# The density of states near the Fermi level, mean nearest-neighbour distance and work function of films that contain silver

This table gives calculated values of the density of states near the Fermi level, mean nearest-neighbour distance and work function for 6 films that contain silver, with every calculation done in VASP 6.6.1 at the r2SCAN level.

| crystal | crystal structure | film | DOS within 0.2 eV of the Fermi level (states/eV per atom) | mean nearest-neighbour distance (Å) | work function (eV) |
|---|---|---|---|---|---|
| AgW3(010) | Immm | 6.6 Å | 0.92 | 2.6904 | 5.028 |
| InAgSn(11-20) | P3m1 | 8.7 Å | 0.32 | 2.8339 | 4.228 |
| InAg3(10-10) | P-3m1 | 7.8 Å | 0.32 | 2.8634 | 4.224 |
| Cu6Ag(001) | C2/m | 5.7 Å | 0.31 | 2.4879 | 4.373 |
| CuAg(11-20) | R-3m | 4.1 Å | 0.28 | 2.5767 | 4.282 |
| Al3Cu2Ag(110) | P2/m | 7.1 Å | 0.25 | 2.4604 | 4.455 |

Of all the crystals in the table, AgW3(010) has the largest work function at 5.028 eV, while InAg3(10-10) has the smallest work function at 4.224 eV. In most cases, the crystals with a larger mean nearest-neighbour distance are the ones whose work function is smaller, so the two properties tend to change in opposite directions. AgW3(010) does not follow this trend, however: its mean nearest-neighbour distance is larger than that of Cu6Ag(001) (2.6904 Å against 2.4879 Å), yet its work function, 5.028 eV, is larger than the 4.373 eV of Cu6Ag(001).